We calculated the maximum gap near the Fermi level and maximum shift of a host atom of 12 hydrogen interstitials with PBEsol. The calculations used GPAW. The table gives the results.

| crystal | crystal structure | defect | max. gap near the Fermi level (eV) | max. shift of a host atom (Å) |
|---|---|---|---|---|
| SiO2 | P3_221 | H interstitial, cell of 28 atoms | 4.3 | 0.685 |
| Si3Ge3N8 | R3 | H interstitial, cell of 29 atoms | 2.9 | 0.193 |
| GeO2 | P3_221 | H interstitial, cell of 28 atoms | 2.8 | 0.368 |
| CsCl | rock salt | H interstitial, cell of 33 atoms | 2.4 | 0.033 |
| NaH | I4/mmm | H interstitial, +0.5% biaxial strain in the (001) plane, cell of 33 atoms | 2.1 | 0.495 |
| RbH | I4/mmm | H interstitial, −2% biaxial strain in the (001) plane, cell of 33 atoms | 1.7 | 0.444 |
| Al2AsP | P3m1 | H interstitial, cell of 37 atoms | 1.7 | 0.269 |
| Ga2CS | R3m | H interstitial, cell of 29 atoms | 1.0 | 0.604 |
| PtP2 | Pa-3 | H interstitial, cell of 25 atoms | 0.8 | 0.462 |
| ZnTe | I-4m2 | H interstitial, +1.6% biaxial strain in the (001) plane, cell of 33 atoms | 0.6 | 0.237 |
| ZnSe | wurtzite | H interstitial, cell of 37 atoms | 0.5 | 0.190 |
| SiGe3 | C2/m | H interstitial, cell of 33 atoms | 0.2 | 0.491 |

For maximum shift of a host atom, the H interstitial in SiO2 stands at the top with 0.685 Å. The H interstitial in CsCl stands at the bottom with 0.033 Å. Here, knowing the maximum shift of a host atom says little about the maximum gap near the Fermi level. Compare the H interstitial in Si3Ge3N8 and the H interstitial in ZnSe. Their maximum shifts of a host atom, 0.193 Å and 0.190 Å, are almost equal. Their maximum gaps near the Fermi level, 2.9 eV and 0.5 eV, are clearly different.